For 10 crystals that contain germanium, the mean nearest-neighbour distance and bulk modulus were calculated with PBE using VASP. The results are collected in the following table.

```
crystal,mean nearest-neighbour distance (Å),bulk modulus (GPa)
ZnGeN2 (R-3m),2.10,191.8
Si4Ge3C (P-43m),2.16,91.7
Si3Ge2Sn (P3m1),2.45,64.0
SiGe (Pmna),2.40,72.9
SiGe2PbO8 (P2),1.85,182.1
HfAl2GeO6 (P4/mmm),1.98,200.6
Ca3GeP (Pm-3m),2.92,35.6
CoNiSiGe (Pmm2),2.37,164.2
GeSb7 (R3m),2.86,32.3
GeSe (R3m),2.67,35.4
```

Crystals with a higher bulk modulus tend to have a smaller mean nearest-neighbour distance, although the relation is not strict. Not every pair follows the trend, however. ZnGeN2 has a higher bulk modulus than SiGe2PbO8, with 191.8 GPa compared with 182.1 GPa, but its mean nearest-neighbour distance of 2.10 Å is larger than the 1.85 Å of SiGe2PbO8. The mean nearest-neighbour distance ranges from 1.85 Å for SiGe2PbO8 to 2.92 Å for Ca3GeP.